Listed below are the ionisation energy, minimum direct gap and electron affinity of 8 films that contain aluminium. All values are calculated, with TASK as the method and VASP 6.6.1 as the program. Before the present calculations, HSE06 had been used to relax the crystal structures.

```
crystal          crystal structure    film  ionisation energy (eV)  minimum direct gap (eV)  electron affinity (eV)
Sr3Al2O6(101)               I4/mmm   3.7 Å                     4.8                    4.701                     0.3
ZnAlAsSe(11-20)                R3m   4.0 Å                     6.1                    3.768                     2.4
NbAlO4(010)               P2_12_12   9.9 Å                     6.7                    3.424                     3.3
SrAlGaSe4(100)              P4/nbm  15.3 Å                     6.5                    3.130                     3.4
AlCdAsSe(11-20)                R3m   8.2 Å                     5.9                    2.888                     3.0
Al4GaAsP4(010)                  Cm   7.8 Å                     6.0                    2.319                     3.8
InAlN2(100)                 Pna2_1   8.6 Å                     5.2                    2.194                     3.1
Al4Sb2AsP(010)                  Cm  10.4 Å                     5.4                    1.515                     4.1
```

Among all entries, the electron affinity is largest for Al4Sb2AsP(010), with 4.1 eV, and smallest for Sr3Al2O6(101), with 0.3 eV. Crystals with a larger minimum direct gap tend to have a smaller electron affinity, although the relation is not strict. This does not hold for NbAlO4(010) and AlCdAsSe(11-20). The minimum direct gap is 3.424 eV for NbAlO4(010) and 2.888 eV for AlCdAsSe(11-20), while the electron affinity is 3.3 eV and 3.0 eV, so the electron affinity of NbAlO4(010) is larger.